# Volume per atom and density of states near the Fermi level of crystals of space group P-6m2

We calculated volume per atom and density of states near the Fermi level for 13 crystals of space group P-6m2. The method was PBEsol, and the program was CP2K.

| crystal | volume per atom (Å³) | DOS within 0.2 eV of the Fermi level (states/eV per atom) |
|---|---|---|
| Ni4GeSn | 12.8 | 0.6 |
| Ru9Re | 13.6 | 0.8 |
| Ru3Si2 | 14.5 | 1.0 |
| Pt9Re | 15.1 | 1.5 |
| TaPt4Ge | 15.8 | 0.7 |
| Fe3W3Sn2 | 15.9 | 0.5 |
| Pt4GeSn | 16.4 | 0.5 |
| In2Cu2AgAu | 17.1 | 0.2 |
| SrAlGa | 26.4 | 0.5 |
| BaAlGe | 28.5 | 0.5 |
| Ba2Ti2Te3Se3 | 28.7 | 0.4 |
| Ba2Hf2Te3Se3 | 31.1 | 0.3 |
| Ba2Zr2Te3Se3 | 31.3 | 0.3 |

Where the density of states near the Fermi level is higher, the volume per atom is usually smaller. The tendency does not hold for Pt9Re and Ni4GeSn. Pt9Re has a higher density of states near the Fermi level (1.5 states/eV per atom vs. 0.6 states/eV per atom). Its volume per atom is nonetheless larger (15.1 Å³ vs. 12.8 Å³). The volume per atom ranges from 12.8 Å³ for Ni4GeSn to 31.3 Å³ for Ba2Zr2Te3Se3.